Crystals that contain rubidium: band gap and density

For 8 crystals that contain rubidium, the band gap and density were calculated with LDA using the unnamed code, and the results are given below. The mean atomic mass required no calculation. It was determined from the formula of each crystal.

```
crystal         structure  band gap (eV)  mean atomic mass (u)  density (g/cm³)
RbBi            CsCl type            0.0                 147.2              6.7
RbAuBr3  cubic perovskite            0.0                 104.4              6.0
RbAu            CsCl type            0.1                 141.2              7.9
Rb3ClO              Pm-3m            0.3                  61.6              3.5
RbH             rock salt            2.4                  43.2              3.0
RbCaH3   cubic perovskite            2.8                  25.7              2.5
RbCl            rock salt            4.8                  60.5              3.1
RbCl            CsCl type            5.1                  60.5              3.7
```

Although Rb3ClO and RbCl (rock salt) were nearly matched in mean atomic mass (61.6 u against 60.5 u), the band gap came out at 0.3 eV for Rb3ClO and 4.8 eV for RbCl (rock salt). A higher mean atomic mass generally went together with a smaller band gap. Against this tendency, the band gap of RbCl (CsCl type) (5.1 eV) was larger than that of RbCaH3 (2.8 eV), even though its mean atomic mass was higher (60.5 u against 25.7 u).